Lattice parameter b, band gap and lattice parameter a calculated for crystals of space group Fddd that contain sulfur

For 6 crystals of space group Fddd that contain sulfur we have calculated the lattice parameter b, band gap and lattice parameter a with PBEsol, using GPAW 26.7.0, and the results are collected in the following table.

```
crystal     b (Å)  band gap (eV)   a (Å)
Cs2NaTaS4  14.065          2.762  6.6119
Na2SO4      9.797          5.104  5.8791
Cs2TaAgS4  14.073          2.494  5.8761
Cs2LiVS4   13.642          1.556  5.8288
K2LiVS4    12.590          1.467  5.7633
K2VAgS4    12.806          1.244  5.6836
```

Of all the crystals in the table, Na2SO4 has the largest band gap, 5.104 eV, and K2VAgS4 the smallest, 1.244 eV. As a broad tendency, the crystals with the larger band gap are also those with the larger lattice parameter a, but the tendency admits exceptions. The tendency does not hold for Na2SO4 and Cs2NaTaS4. Here the crystal with the larger band gap, Na2SO4 (5.104 eV against 2.762 eV), has the smaller lattice parameter a: 5.8791 Å against 6.6119 Å.